## Calculated minimum direct gap, ionisation energy and electron affinity of single layers

The table below lists the minimum direct gap, ionisation energy and electron affinity of 9 single layers, calculated with r2SCAN+rVV10 in VASP. Prior to these calculations, the crystal structures were relaxed with PBEsol.

| crystal | minimum direct gap (eV) | ionisation energy (eV) | electron affinity (eV) |
|---|---|---|---|
| GeTe | 0.8 | 4.052 | 3.46 |
| Sn2TeSe | 0.8 | 4.085 | 3.29 |
| In2Se3 | 1.0 | 6.542 | 5.80 |
| ZnTe | 1.3 | 5.325 | 4.05 |
| HfSe2 | 1.8 | 5.792 | 4.96 |
| ZrSnS4 | 1.8 | 6.901 | 5.24 |
| InTe | 2.0 | 5.230 | 3.65 |
| InSe | 2.5 | 5.667 | 3.58 |
| InS | 2.8 | 5.986 | 3.63 |

The highest ionisation energy in the table belongs to ZrSnS4, at 6.901 eV, while the lowest is that of GeTe, at 4.052 eV. A tendency can be observed for the ionisation energy to be higher in crystals whose electron affinity is larger, though not without exceptions.

ZnTe departs from this tendency: its electron affinity is larger than that of InS (4.05 eV against 3.63 eV), yet its ionisation energy is lower (5.325 eV against 5.986 eV). Among the 4 crystals that contain tellurium, the ionisation energy averages 4.673 eV, whereas the remaining crystals average 6.178 eV.